This table holds calculated mean nearest-neighbour distance, elastic constant C12 and elastic constant C13 for 17 crystals of space group P3m1. The calculations were done in UPET 0.3.1 at the PET-OMAD-S level.

\begin{tabular}{lrrr}
\hline
crystal & mean nearest-neighbour distance (Å) & C12 (GPa) & C13 (GPa) \\
\hline
TaNbWC3 & 2.20 & 200 & 250.56 \\
ZrHfWC3 & 2.24 & 144 & 169.82 \\
TiWSi2C4 & 1.92 & 130 & 123.36 \\
ScAl4GaN6 & 1.91 & 126 & 108.17 \\
Zr2Si4Ge3C3 & 2.13 & 71 & 97.40 \\
Zn2CdO3 & 1.99 & 97 & 94.99 \\
Al2Ga4P3N3 & 2.06 & 72 & 69.03 \\
Zn3CuAg & 2.48 & 81 & 58.75 \\
Zn5CdS6 & 2.33 & 54 & 43.53 \\
Al2InP3 & 2.39 & 52 & 43.01 \\
Pb3TeSeS & 3.04 & 26 & 40.12 \\
CaZn2BiAs & 2.68 & 38 & 30.97 \\
Zn2CdTe3 & 2.66 & 31 & 28.01 \\
SnPb3 & 2.94 & 25 & 21.13 \\
Si5GeC4 & 1.94 & 100 & 17.06 \\
Ge5C7 & 1.81 & 108 & 8.69 \\
InBiS2 & 2.66 & 20 & 6.95 \\
\hline
\end{tabular}

The elastic constant C12 ranges from 20 GPa for InBiS2 to 200 GPa for TaNbWC3. Crystals with a higher elastic constant C12 mostly have a smaller mean nearest-neighbour distance. The tendency does not hold for TaNbWC3 and Si5GeC4. With 200 GPa against 100 GPa, TaNbWC3 has the higher elastic constant C12, but with 2.20 Å against 1.94 Å, its mean nearest-neighbour distance is larger. Another such case is ZrHfWC3 compared with Zn2CdO3. The elastic constant C12 of ZrHfWC3, 144 GPa, is higher than the 97 GPa found for Zn2CdO3, yet the mean nearest-neighbour distance of ZrHfWC3 (2.24 Å) is larger than that of Zn2CdO3 (1.99 Å). Averaged over the 3 crystals that contain tungsten, the elastic constant C12 is 158 GPa. The remaining crystals give a mean of 64 GPa.